Volume per atom and density across crystals of two elements

We calculate the volume per atom and density of 11 crystals of two elements with PBE, running the unnamed code, and collect the results in this table. Unlike the other columns, the mean atomic mass follows from the formula rather than from the calculations.

```
crystal    structure  mean atomic mass (u)  volume per atom (Å³)  density (g/cm³)
LiCl        P6_3/mmc                 21.20                 17.44              2.0
Mg7Se          P-3m1                 31.14                 24.21              2.1
Na2Nb         I4/mcm                 46.30                 29.38              2.6
LiBr        wurtzite                 43.42                 25.65              2.8
SiGe       CsCl type                 50.36                 17.08              4.9
Si2Sn    cubic Laves                 58.29                 18.98              5.1
Sn3O          P6_322                 93.03                 22.89              6.7
FeGe       rock salt                 64.24                 15.12              7.1
BeBi3       P6_3/mmc                158.99                 30.58              8.6
Cu3Mo2          Cmme                 76.51                 13.66              9.3
IrBi        wurtzite                200.60                 28.62             11.6
```

BeBi3 has the largest volume per atom in the table, at 30.58 Å³, and Cu3Mo2 has the smallest, at 13.66 Å³. Across these crystals, the mean atomic mass and the volume per atom do not relate in any obvious pattern.